Computed volumes per atom across crystals of space group P6_422

Calculations with LDA in SIESTA provided the volumes per atom of 6 crystals of space group P6_422, which are summarized in the table below. Only the mean atomic mass is not a calculated quantity here. It is fixed by the formula.

```
crystal  mean atomic mass (u)  volume per atom (Å³)
CrSi2                   36.06                  11.4
NbSi2                   49.69                  14.2
ZnTe                    96.49                  25.0
CdTe                   120.00                  29.8
HgTe                   164.09                  30.3
MoPb2                  170.12                  21.4
```

Among these crystals, HgTe has the largest volume per atom (30.3 Å³), while CrSi2 has the smallest (11.4 Å³). There is a general tendency for the volume per atom to be larger in crystals whose mean atomic mass is higher. Not every pair follows the rule. For MoPb2 the mean atomic mass is 170.12 u and for CdTe it is 120.00 u, yet the volume per atom of MoPb2 (21.4 Å³) is smaller than that of CdTe (29.8 Å³). The series ZnTe 25.0 Å³, CdTe 29.8 Å³, HgTe 30.3 Å³ replaces one element by the next one down the same group, and the volume per atom increases with every step. Among the entries, 3 contain tellurium. Their mean volume per atom is 28.4 Å³, compared with 15.7 Å³ for the rest.